Calculated band gaps of crystals that contain arsenic

Calculations with WC in PySCF give the band gaps of 9 crystals that contain arsenic, collected in the table. All structures had been relaxed with PBEsol prior to these calculations. The column of mean atomic mass is derived from the formula alone. The band gaps given here, computed with WC, are expected to lie below measured values.

| crystal | structure | band gap (eV) | mean atomic mass (u) |
|---|---|---|---|
| In2AsP | P3m1 | 0.0 | 84 |
| CsSr2AsCl2 | P-6m2 | 0.5 | 76 |
| Al2SbAs | P-4m2 | 0.6 | 63 |
| GaAlAs2 | P3m1 | 0.7 | 62 |
| Ga3As2P | Cc | 0.8 | 65 |
| BAs | wurtzite | 1.0 | 43 |
| GaAl3As4 | Pm | 1.1 | 56 |
| Al4AsP3 | P-43m | 1.2 | 34 |
| B2AsN | Cm | 1.9 | 28 |

Among these crystals, the band gap of B2AsN is largest, at 1.9 eV. That of In2AsP is smallest, at 0.0 eV. A higher mean atomic mass mostly goes with a smaller band gap. Ga3As2P departs from this trend: its mean atomic mass of 65 u exceeds the 63 u of Al2SbAs, yet its band gap of 0.8 eV is larger than the 0.6 eV of Al2SbAs.